Calculations with SevenNet 0.13.0 at the SevenNet-0+D3(BJ) level have now been completed for 21 films that contain aluminium, and the table gives their mean nearest-neighbour distance and surface energy.

| crystal | crystal structure | film | mean nearest-neighbour distance (Å) | surface energy (J/m²) |
|---|---|---|---|---|
| InAlN2(110) | I-42d | 8.4 Å | 1.92 | 2.017 |
| AlGaO3(11-20) | R3c | 4.9 Å | 1.84 | 1.772 |
| Al2Ga2InP5(100) | Imm2 | 7.8 Å | 2.35 | 0.968 |
| ScAl3N4(11-20) | P3m1 | 4.8 Å | 1.86 | 2.146 |
| TaAlO4(010) | Pbcn | 5.6 Å | 1.81 | 1.093 |
| AlN(10-10) | wurtzite | 8.1 Å | 1.82 | 2.535 |
| Al2GaSb3(010) | Imm2 | 6.5 Å | 2.64 | 0.658 |
| Al2O3(0001) | R-3c | 10.8 Å | 1.81 | 2.028 |
| GaAlSb2(11-20) | P3m1 | 4.3 Å | 2.64 | 0.524 |
| LiAlO2(11-20) | R-3m | 7.0 Å | 1.88 | 2.416 |
| Al4C3(10-11) | R-3m | 11.5 Å | 1.96 | 1.886 |
| AlGa2Sb3(11-20) | P3m1 | 8.6 Å | 2.64 | 0.604 |
| Al4GaSb2P3(11-20) | R3m | 6.1 Å | 2.42 | 0.773 |
| ScAlInN3(11-20) | P3m1 | 6.2 Å | 2.00 | 1.997 |
| Al5As2P3(11-20) | R3m | 5.9 Å | 2.35 | 0.995 |
| GaAlP2(11-20) | P3m1 | 7.7 Å | 2.33 | 0.995 |
| Sc4AlN5(100) | C2/m | 18.2 Å | 2.11 | 3.620 |
| AlGaInP3(010) | Cm | 5.9 Å | 2.37 | 0.949 |
| AlGa3Sb2As2(11-20) | P3m1 | 10.5 Å | 2.50 | 0.615 |
| ScAl5N6(010) | C2/m | 13.2 Å | 1.97 | 4.035 |
| Al2GaAsP2(010) | Imm2 | 3.9 Å | 2.33 | 0.836 |

Ranked by surface energy, ScAl5N6(010) stands at the top with 4.035 J/m² and GaAlSb2(11-20) at the bottom with 0.524 J/m². As a rule, a larger mean nearest-neighbour distance goes along with a lower surface energy in this table. Against this trend, Sc4AlN5(100) has a larger mean nearest-neighbour distance than TaAlO4(010) (2.11 Å and 1.81 Å), but its surface energy of 3.620 J/m² is higher than the 1.093 J/m² of TaAlO4(010). With almost equal mean nearest-neighbour distances, 1.81 Å for TaAlO4(010) and 1.82 Å for AlN(10-10), the two still differ in surface energy: 1.093 J/m² against 2.535 J/m².